Calculations with PBEsol in GPAW 26.7.0 yield the outward shift of the neighbours and maximum shift of a host atom of 11 germanium vacancies in crystals that contain tin, which the table collects.

\begin{tabular}{lrrrr}
\hline
crystal & crystal structure & defect & mean outward shift of neighbours (Å) & max. shift of a host atom (Å) \\
\hline
Ge3Sn & P6\_3mc & Ge vacancy (next to 3 Ge and 1 Sn), cell of 31 atoms & -0.517 & 2.015 \\
Si2GeSnC2 & P3m1 & Ge vacancy, cell of 23 atoms & -0.445 & 0.490 \\
Si8Ge3Sn & P3m1 & Ge vacancy (site 2 of 3), cell of 35 atoms & -0.411 & 0.647 \\
Si4Ge3Sn & Pmm2 & Ge vacancy (site 1 of 2), cell of 31 atoms & -0.648 & 2.330 \\
Si6Ge5Sn & P3m1 & Ge vacancy (site 4 of 5), cell of 35 atoms & -0.599 & 2.313 \\
Ge6SnC & P3m1 & Ge vacancy (site 4 of 6), cell of 31 atoms & -0.421 & 0.457 \\
SiGe4Sn3 & P3m1 & Ge vacancy (site 3 of 4), cell of 31 atoms & -0.531 & 2.215 \\
SiGe6Sn & P3m1 & Ge vacancy (site 2 of 6), cell of 31 atoms & -0.274 & 0.363 \\
GeSnC2 & – & Ge vacancy, sheet, cell of 31 atoms & 0.011 & 0.285 \\
Ge3SnTe2Se2 & Pm & Ge vacancy (next to 4 Se and 2 Te), cell of 31 atoms & 0.023 & 0.352 \\
Si4Ge5Sn3 & P3m1 & Ge vacancy (site 5 of 5), cell of 35 atoms & -0.561 & 0.739 \\
\hline
\end{tabular}

As a tendency, the maximum shift of a host atom is smaller in those crystals whose outward shift of the neighbours is larger. The Ge vacancy in Ge3Sn and the Ge vacancy in Si4Ge5Sn3 go against this tendency: the Ge vacancy in Ge3Sn has the larger outward shift of the neighbours of the two (−0.517 Å against −0.561 Å), yet its maximum shift of a host atom, 2.015 Å, is larger than that of the Ge vacancy in Si4Ge5Sn3, 0.739 Å. The mean outward shift of the neighbours is −0.496 Å for the 7 crystals that contain silicon and −0.226 Å for the others.